Calculated values of the minimum direct gaps are presented for 6 crystals that contain magnesium. The calculations were carried out with GPAW 26.7.0 at the TASK level. The calculations employ structures relaxed in advance with PBEsol. The mean atomic mass listed in the table is obtained from the composition alone and not from the calculations.

```
crystal             minimum direct gap (eV)  mean atomic mass (u)
SrMg2As2 (P-3m1)                        3.4                    57
Mg3SbH3 (Pm-3m)                         4.0                    28
Mg2HgTe2Se (I-4m2)                      2.0                    97
MgHfN2 (I4_1/amd)                       1.6                    58
Mg3BiH3 (Pm-3m)                         3.8                    41
Mg3AsH3 (Pm-3m)                         4.6                    22
```

In broad terms, the minimum direct gap tends to be smaller where the mean atomic mass is higher. One exception is Mg2HgTe2Se relative to MgHfN2. The mean atomic mass is 97 u for Mg2HgTe2Se and 58 u for MgHfN2, but the minimum direct gap of Mg2HgTe2Se, 2.0 eV, is larger than the 1.6 eV of MgHfN2. Values of the minimum direct gap range from 1.6 eV for MgHfN2 to 4.6 eV for Mg3AsH3.